**Electron affinity, ionisation energy and band gap of films with (110) faces**

Calculated with vdW-DF-cx in SIESTA: electron affinity, ionisation energy and band gap of 9 films with (110) faces. Geometries were taken from PBEsol relaxations done before these calculations.

```
crystal        crystal structure    film  electron affinity (eV)  ionisation energy (eV)  band gap (eV)
HfSiO4(110)                F-43m   8.7 Å                    4.85                    5.67           0.83
BPC2(110)                 P222_1   8.6 Å                    4.76                    5.11           0.36
Ge2N2O(110)               Cmc2_1   4.9 Å                    4.64                    6.57           1.93
SiGeO4(110)               C222_1  15.0 Å                    3.94                    8.20           4.26
Cs2SnCl6(110)              Fm-3m   3.7 Å                    3.77                    6.87           3.10
SnPb4Se5(110)             I4/mmm  12.1 Å                    3.46                    4.25           0.79
BaLi4P2(110)            I4_1/amd   8.2 Å                    2.62                    2.86           0.23
Y2Sc3N5(110)              I4/mmm   4.7 Å                    2.42                    2.82           0.40
ZrHfO4(110)               I4_1/a   5.4 Å                    2.34                    5.17           2.83
```

4.26 eV for SiGeO4(110) is the largest band gap listed. The smallest is 0.23 eV, for BaLi4P2(110). The table shows a tendency: a larger band gap goes mostly with a higher ionisation energy. The tendency does not always hold. For SnPb4Se5(110), the band gap is larger than for BPC2(110) (0.79 eV against 0.36 eV), and still its ionisation energy is lower (4.25 eV against 5.11 eV). Averaged over the 4 crystals that contain oxygen, the band gap comes to 2.46 eV. Over the others it comes to 0.98 eV.